Data for sheets that contain selenium: density of states near the Fermi level and work function

Below are 15 sheets that contain selenium with their density of states near the Fermi level and work function. All values are calculated, with r2SCAN+rVV10 in VASP. For the structures I relied on a prior relaxation with PBE+D3(BJ).

| crystal | form | DOS within 0.2 eV of the Fermi level (states/eV per atom) | work function (eV) |
|---|---|---|---|
| ReSeS | 2 layers | 0.6 | 4.3 |
| ReMoSe4 | 2 layers | 0.4 | 4.4 |
| GaTlTeSe | 2 layers | 0.1 | 4.6 |
| MoTeSe | 2 layers | 0.3 | 4.7 |
| HfTeSe | single layer | 0.1 | 4.9 |
| CuSe | 2 layers | 0.4 | 5.1 |
| Zr3TaSe8 | single layer | 0.3 | 5.1 |
| Hf2TaSe4S2 | 2 layers | 0.3 | 5.1 |
| TiSe2 | 4 layers | 0.2 | 5.5 |
| TaSe2 | single layer | 0.8 | 5.5 |
| TaMoSe4 | single layer | 0.6 | 5.6 |
| NbMoSe4 | single layer | 0.6 | 5.7 |
| HfVSe4 | 2 layers | 0.3 | 5.7 |
| NbWSe2S2 | single layer | 0.6 | 5.8 |
| TiSnSe4 | 2 layers | 0.2 | 5.9 |

Of the crystals listed, TiSnSe4 has the largest work function (5.9 eV) and ReSeS the smallest work function (4.3 eV). In these data the density of states near the Fermi level shows no clear dependence on the work function. For the crystals that contain tellurium, 3 in all, the work function averages 4.7 eV, while the others average 5.3 eV.